Calculated ionisation energy, minimum direct gap and electron affinity of films with (001) faces that contain oxygen

The table lists the ionisation energy, minimum direct gap and electron affinity of 8 films with (001) faces that contain oxygen, calculated with LDA in SIESTA 5.4.2. The geometries come from an earlier relaxation with r2SCAN.

```
crystal       crystal structure    film  ionisation energy (eV)  minimum direct gap (eV)  electron affinity (eV)
YNbO4(001)                 P2/c   5.3 Å                     7.4                     3.98                   3.413
MgHf2O5(001)               Cmcm   5.2 Å                     5.6                     3.78                   2.264
KTcO4(001)               I4_1/a   6.3 Å                     7.6                     3.47                   4.168
TiO2(001)                rutile   5.9 Å                     6.9                     2.64                   4.237
LiNbO3(001)                C2/c  19.6 Å                     6.2                     2.63                   3.579
Al4GeO8(001)               C2/m  22.7 Å                     6.9                     2.05                   4.868
Ge2SnO6(001)               C2/c   7.9 Å                     7.3                     0.99                   6.388
In2O3(001)                 C2/m   6.6 Å                     6.9                     0.87                   6.155
```

A larger electron affinity generally goes with a smaller minimum direct gap. YNbO4(001) and MgHf2O5(001) depart from this. YNbO4(001) has the larger electron affinity (3.413 eV against 2.264 eV), yet its minimum direct gap is larger (3.98 eV against 3.78 eV).